### Maximum atomic spin moments for a set of crystals that contain sulfur

Calculations with r2SCAN, carried out in the unnamed plane-wave code, give the maximum atomic spin moments of the 11 crystals that contain sulfur listed below. Relaxed structures were taken from a prior step with rVV10. The mean atomic mass follows from the chemical formula alone and is not a result of the calculations.

| crystal | structure | max. spin moment of an atom (μB) | mean atomic mass (u) |
|---|---|---|---|
| MnPS3 | C2/m | 4.4 | 36 |
| Mn2SeS | P4mm | 3.8 | 55 |
| VFeP2S6 | C2 | 3.3 | 36 |
| CrSBr | Pmmn | 2.8 | 55 |
| MnFeSeS | Pmm2 | 2.7 | 55 |
| VGe2BiS5 | P3m1 | 2.0 | 63 |
| VGe2SbS5 | P3m1 | 1.9 | 53 |
| VMoTe3S | P3m1 | 1.2 | 94 |
| VMoSe3S | P3m1 | 1.1 | 69 |
| Re2SeS3 | P3m1 | 0.6 | 91 |
| CoSBr | Pmmn | 0.0 | 57 |

On the whole, a larger maximum atomic spin moment goes with a lower mean atomic mass in this table. Compared with CoSBr, VMoTe3S has the larger maximum atomic spin moment (1.2 μB against 0.0 μB). Even so, its mean atomic mass is higher: 94 u against 57 u. Taken on their own, the 3 crystals that contain manganese give a mean maximum atomic spin moment of 3.6 μB, against 1.6 μB for the rest.